Defect formation energy and density of states near the Fermi level for point defects in crystals that contain indium: calculated values

The following table holds calculated values of the defect formation energy and density of states near the Fermi level for 17 point defects in crystals that contain indium. The calculations were done with PBEsol in Quantum ESPRESSO.

| crystal | crystal structure | defect | defect formation energy (eV) | DOS within 0.4 eV of the Fermi level (states/eV per atom) |
|---|---|---|---|---|
| LiHf2InRh4 | R-3m | Rh vacancy (next to 4 Hf, 1 In, 3 Li and 6 Rh), cell of 31 atoms | 2.56 | 0.39 |
| In4CuAg | I422 | In vacancy, cell of 23 atoms | 0.77 | 0.41 |
| Ti2InC | P6_3/mmc | Ti vacancy, cell of 31 atoms | 5.39 | 0.51 |
| YIn3N4 | Pm-3m | In-on-Y antisite, cell of 32 atoms | 3.51 | 0.22 |
| AlInCuO4 | R3m | O vacancy (next to 1 Cu and 3 In), cell of 27 atoms | 3.44 | 0.31 |
| In2Ni | antifluorite | H interstitial, cell of 25 atoms | 0.30 | 0.43 |
| Al3InAsN3 | P3m1 | As vacancy, +3% biaxial strain in the (0001) plane, cell of 31 atoms | 1.00 | 0.13 |
| La3InN | Pm-3m | N vacancy, cell of 39 atoms | 3.72 | 0.66 |
| In2PN | P3m1 | Li interstitial, cell of 37 atoms | -0.84 | 0.09 |
| Ti2InN3 | P-3m1 | In-on-Ti antisite, cell of 24 atoms | 5.47 | 0.28 |
| InAg5SnSb | Pmm2 | Sn-on-In antisite, cell of 32 atoms | 0.23 | 0.32 |
| LiInO | P4/mmm | In vacancy, cell of 23 atoms | 1.19 | 0.21 |
| Hf3InN4 | Pm-3m | Hf-on-In antisite, cell of 32 atoms | -4.81 | 0.28 |
| Al2InAuP4 | Pmm2 | P vacancy (next to 2 Al and 2 Au), cell of 31 atoms | 1.37 | 0.25 |
| In | R-3m | In vacancy, cell of 26 atoms | 0.43 | 0.44 |
| ScInPt | P-62m | In vacancy, cell of 26 atoms | 2.35 | 0.60 |
| GaInAsN | P3m1 | Cu interstitial, cell of 37 atoms | 1.57 | 0.10 |

No clear relation between the density of states near the Fermi level and the defect formation energy can be seen in this table. The density of states near the Fermi level ranges from 0.09 states/eV per atom for the Li interstitial in In2PN to 0.66 states/eV per atom for the N vacancy in La3InN.